The table below lists the maximum zone-centre phonon frequency without LO shift, density, minimum optical phonon frequency and mean nearest-neighbour distance of 19 crystals that contain tantalum, calculated with PET-OMat-S in UPET.

| crystal | structure | max. phonon at Γ, no LO shift (cm⁻¹) | density (g/cm³) | min. optical phonon at Γ (cm⁻¹) | mean nearest-neighbour distance (Å) |
|---|---|---|---|---|---|
| HfTaNb2N4 | P2/m | 532.10 | 11.183 | −184.2 | 2.21 |
| ScTaP2Cl2 | R-3m | 322.36 | 5.240 | −117.4 | 2.56 |
| TiTa2NbO8 | C2/m | 653.28 | 7.354 | −77.5 | 2.03 |
| Ta2NbP3 | P-62c | 406.10 | 8.402 | −64.7 | 2.44 |
| Ta3Si4Ge2C5 | Cm | 857.96 | 7.375 | −32.5 | 2.01 |
| Ta2NbN3 | P-6m2 | 552.20 | 12.516 | 68.0 | 2.23 |
| TaW2N3 | P-6m2 | 484.85 | 15.446 | 77.0 | 2.20 |
| Ta3VO8 | Cmmm | 757.23 | 8.333 | 89.5 | 2.02 |
| Ta2GaMo | Heusler | 203.24 | 13.021 | 92.9 | 2.80 |
| TaWMoC2 | R3m | 637.07 | 13.254 | 93.8 | 2.15 |
| Ta3Si5Ge | Cm | 338.48 | 9.271 | 106.8 | 2.69 |
| TaCu | NiAs type | 359.91 | 12.374 | 108.2 | 2.45 |
| ZrTaV2Si8 | C222 | 449.43 | 5.794 | 109.7 | 2.54 |
| Ta2As3P | Cm | 319.05 | 9.563 | 113.6 | 2.60 |
| Zr2TaMoB8 | Pmmm | 773.27 | 7.856 | 123.6 | 2.03 |
| HfTa2C3 | I4/mmm | 639.59 | 13.744 | 135.3 | 2.24 |
| Li2TaPO6 | R-3 | 902.28 | 5.861 | 142.6 | 1.80 |
| TaGe2 | I4/mmm | 207.27 | 10.933 | 144.8 | 2.77 |
| Ta3CrCN3 | Pm | 712.41 | 12.953 | 163.7 | 2.16 |

With 163.7 cm⁻¹, the minimum optical phonon frequency of Ta3CrCN3 is the highest in the table. That of HfTaNb2N4, −184.2 cm⁻¹, is the lowest. Knowing the density of a crystal in this table gives no clear indication of its minimum optical phonon frequency. A mean minimum optical phonon frequency of −64.6 cm⁻¹ is found for the 4 crystals that contain niobium, compared with 90.1 cm⁻¹ for the rest. Following common practice, the table gives imaginary phonon frequencies as negative numbers, and their presence means the structure is not stable in this form.